Gap between filled and empty levels and distance to the site's neighbours of vanadium-doped crystals that contain oxygen

The table lists the gap between filled and empty levels and distance to the site's neighbours of 9 vanadium-doped crystals that contain oxygen, calculated with PBE in VASP.

| crystal | crystal structure | defect | gap between filled and empty levels (eV) | mean distance to neighbours (Å) |
|---|---|---|---|---|
| WMoO6 | P4mm | V-doped, cell of 32 atoms | 0.00 | 1.83 |
| Li2TiWO6 | R3 | V-doped, cell of 40 atoms | 0.00 | 1.93 |
| BaSnO3 | cubic perovskite | V-doped, cell of 40 atoms | 0.00 | 2.00 |
| SrMoO4 | I4_1/a | V-doped, cell of 24 atoms | 0.00 | 1.73 |
| GeSn3O8 | Cmmm | V-doped, cell of 24 atoms | 0.14 | 1.97 |
| HfTiO4 | I-4m2 | V-doped, cell of 30 atoms | 0.15 | 1.96 |
| TiMnO3 | R-3 | V-doped, cell of 40 atoms | 0.22 | 1.98 |
| Li2HfWO6 | R3 | V-doped, cell of 40 atoms | 0.31 | 2.00 |
| NbPO5 | P4/nmm | V-doped, cell of 28 atoms | 2.54 | 1.70 |

For these crystals, knowing the gap between filled and empty levels says little about the distance to the site's neighbours.